## Defect formation energy, maximum shift of a host atom and outward shift of the neighbours across point defects in crystals that contain zinc

What we had here were 7 point defects in crystals that contain zinc, and for each of them we calculated the defect formation energy, maximum shift of a host atom and outward shift of the neighbours with MACE-MPA-0, using MACE.

| crystal | crystal structure | defect | defect formation energy (eV) | max. shift of a host atom (Å) | mean outward shift of neighbours (Å) |
|---|---|---|---|---|---|
| Mg4ZnO5 | C2/m | O vacancy (next to 4 Mg and 2 Zn), cell of 29 atoms | 5.9 | 0.4 | 0.0 |
| MgZn4O5 | R3m | O vacancy (site 3 of 5), cell of 29 atoms | 4.3 | 0.3 | −0.2 |
| ZnS | P6_3mc | Zn vacancy (site 3 of 4), cell of 47 atoms | 3.9 | 0.1 | 0.0 |
| ZnTe | wurtzite | Te vacancy, cell of 35 atoms | 2.0 | 1.5 | 0.0 |
| CdZnS2 | P-4m2 | Cd-on-Zn antisite, cell of 32 atoms | 0.3 | 0.2 | 0.2 |
| Mg2ZnCdS4 | R3m | Mg-on-Zn antisite, cell of 32 atoms | −1.3 | 0.1 | 0.1 |
| MgZnGe2O6 | R3 | Mg-on-Zn antisite, cell of 40 atoms | −2.8 | 0.0 | 0.0 |

There was a rough trend: a larger maximum shift of a host atom tended to come with a higher defect formation energy. The Te vacancy in ZnTe and the O vacancy in MgZn4O5 were among the cases that broke the trend. With 1.5 Å, the Te vacancy in ZnTe had a maximum shift of a host atom that was larger than the 0.3 Å of the O vacancy in MgZn4O5, and still its defect formation energy of 2.0 eV was lower than the 4.3 eV of the O vacancy in MgZn4O5. Of all the crystals, the Te vacancy in ZnTe had the largest maximum shift of a host atom, 1.5 Å, and the Mg-on-Zn antisite in MgZnGe2O6 had the smallest maximum shift of a host atom, 0.0 Å.

Each defect was neutral, and its energy counted atoms as exchanged with the pure elements.